Below are 10 crystals of space group R3m. Their densities of states near the Fermi level were calculated using PBEsol as implemented in SIESTA. All structures were relaxed with r2SCAN before these calculations. Note on the columns: the mean atomic mass is taken from the formula, not calculated.

```
crystal,mean atomic mass (u),DOS within 0.2 eV of the Fermi level (states/eV per atom)
Ti3VC2N2,30.82,0.42
Cu2AgSn,88.42,0.22
NiS,45.38,0.51
HfAlCN,57.87,0.05
ZrTiWC2,69.39,0.32
Hf3VC2N2,79.81,0.35
Zr3VC2N2,47.08,0.36
ZrMoSiC,56.82,0.37
Zr3HfCN3,63.27,0.31
Nb3VC2N2,47.71,0.51
```

The density of states near the Fermi level decreases step by step along Ti3VC2N2 0.42 states/eV per atom, Zr3VC2N2 0.36 states/eV per atom, Hf3VC2N2 0.35 states/eV per atom, in which only one element changes down its group. The mean atomic mass generally runs against the density of states near the Fermi level: where one is higher, the other is usually lower. One exception is Hf3VC2N2, whose density of states near the Fermi level of 0.35 states/eV per atom is higher than the 0.05 states/eV per atom of HfAlCN, whilst its mean atomic mass, 79.81 u, is higher than 57.87 u. Splitting the table, the 3 crystals that contain hafnium give a mean density of states near the Fermi level of 0.24 states/eV per atom, the remainder 0.39 states/eV per atom.